**Results for crystals that contain sodium: elastic constant C11, elastic constant C13 and minimum optical phonon frequency**

For 10 crystals that contain sodium, elastic constant C11, elastic constant C13 and minimum optical phonon frequency were calculated with SevenNet-0 in SevenNet 0.13.0 and are given in the table.

| crystal | structure | C11 (GPa) | C13 (GPa) | min. optical phonon at Γ (cm⁻¹) |
|---|---|---|---|---|
| NaH6SO6F | R3 | 68 | 36.79 | 141.3 |
| NaScF4 | R-3m | 114 | 33.87 | 121.8 |
| K3NaW2O6 | P-3 | 62 | 14.39 | 28.1 |
| NaAuHg | P-6m2 | 75 | 16.89 | 35.6 |
| Na2Hf3Cl8 | R-3m | 80 | 20.78 | -99.0 |
| NaAgSn | P6_3/mmc | 88 | 31.86 | 31.8 |
| NaInS | P4/mmm | 31 | -2.77 | -60.7 |
| Na2CdFeAs2 | P-4m2 | 41 | 14.78 | 41.9 |
| CsNaBeF4 | P6_3 | 32 | 15.14 | 43.8 |
| NaInF4 | R-3m | 102 | 34.10 | 106.0 |

The highest minimum optical phonon frequency was found for NaH6SO6F, at 141.3 cm⁻¹. The lowest minimum optical phonon frequency was that of Na2Hf3Cl8, at -99.0 cm⁻¹. In most pairs of crystals, the one with the higher minimum optical phonon frequency also had the higher elastic constant C13. Na2CdFeAs2 and Na2Hf3Cl8 did not fit the tendency. Na2CdFeAs2 had the higher minimum optical phonon frequency, 41.9 cm⁻¹ against -99.0 cm⁻¹, and still the lower elastic constant C13, 14.78 GPa against 20.78 GPa. Averaged over the 4 crystals that contain fluorine, the minimum optical phonon frequency was 103.2 cm⁻¹. For the rest it was -3.7 cm⁻¹. Imaginary phonon frequencies were listed in the table as negative numbers. Any such entry meant that the structure was not stable as it stood.